# Crystals that contain tungsten: calculated minimum optical phonon frequency and volume per atom

The following table reports calculated minimum optical phonon frequency and volume per atom for 14 crystals that contain tungsten, obtained with PET-OMAD-S in UPET. The mean atomic mass is included for reference and is fixed by the formula, independent of the calculations.

| crystal | min. optical phonon at Γ (cm⁻¹) | mean atomic mass (u) | volume per atom (Å³) |
|---|---|---|---|
| MgW2O6 (P-31m) | −298.05 | 54.22 | 11.170 |
| HfWSiC (Pmmm) | −276.02 | 100.61 | 14.059 |
| CaHf2W2S6 (P4/mmm) | −100.83 | 87.01 | 18.892 |
| TiTaW2N4 (P3m1) | −32.68 | 81.57 | 11.942 |
| ZrW2C3 (Immm) | 37.79 | 82.49 | 10.924 |
| Zr3Hf3WN7 (I4mm) | 44.67 | 77.93 | 11.332 |
| TiTaW2 (Cmm2) | 55.30 | 149.12 | 16.250 |
| TaW2Mo2 (Fmm2) | 75.79 | 148.11 | 15.892 |
| HfW2Mo3N6 (P-3m1) | 77.31 | 76.51 | 10.134 |
| K3W4O12 (Im-3m) | 77.40 | 54.98 | 12.415 |
| Al3W2 (I4/mmm) | 110.64 | 89.73 | 15.298 |
| W5Si9Ge (Imm2) | 122.23 | 82.97 | 13.528 |
| W2MoSi4Ge2 (Cm) | 123.10 | 80.14 | 13.851 |
| TiWCN (R3m) | 193.90 | 64.43 | 9.874 |

With a minimum optical phonon frequency of 193.90 cm⁻¹, TiWCN stands at the upper end of the range, while MgW2O6, at −298.05 cm⁻¹, marks the lower end. Across the crystals listed, the minimum optical phonon frequency gives no reliable indication of the volume per atom. As is customary, the table gives imaginary phonon frequencies with a negative sign, and each of them signals that the structure in this form is unstable.